## Elastic constant C11, elastic constant C12, volume per atom and elastic constant C44 of crystals of space group R-3m that contain tellurium

The table lists elastic constant C11, elastic constant C12, volume per atom and elastic constant C44 for 13 crystals of space group R-3m that contain tellurium, calculated at the PET-OMAD-S level with UPET 0.3.1.

| crystal | C11 (GPa) | C12 (GPa) | volume per atom (Å³) | C44 (GPa) |
|---|---|---|---|---|
| ZrSn3Te8 | 48 | 22 | 30.72 | 10.8 |
| KLaTe2 | 40 | 18 | 37.72 | 15.3 |
| LiGaTe2 | 69 | 31 | 23.78 | 22.6 |
| CdPbTe2 | 70 | 32 | 29.95 | 24.2 |
| In2TeC | 131 | 61 | 19.90 | 24.4 |
| CdPb3Te4 | 62 | 32 | 31.70 | 25.4 |
| Bi3Sb2Te5 | 89 | 43 | 31.07 | 26.4 |
| TlBiTe2 | 61 | 19 | 33.57 | 29.7 |
| Cd4TeS3 | 106 | 50 | 21.39 | 35.7 |
| Mg8Te3Se4S | 106 | 33 | 21.93 | 39.2 |
| SnPbTe2 | 69 | 18 | 32.20 | 42.8 |
| Sn4TeS3 | 84 | 28 | 25.31 | 44.6 |
| Sn2TeS | 82 | 29 | 27.14 | 45.1 |

A higher elastic constant C11 tends to go with a higher elastic constant C12. The trend does not hold for Sn4TeS3 and CdPb3Te4: with a higher elastic constant C11 (84 GPa against 62 GPa), Sn4TeS3 has a lower elastic constant C12 (28 GPa against 32 GPa). Averaged over the 4 crystals that contain sulfur, the elastic constant C11 is 94 GPa. The remaining crystals average 71 GPa. Among these crystals, In2TeC shows the highest elastic constant C11 and KLaTe2 the lowest, with 131 GPa and 40 GPa.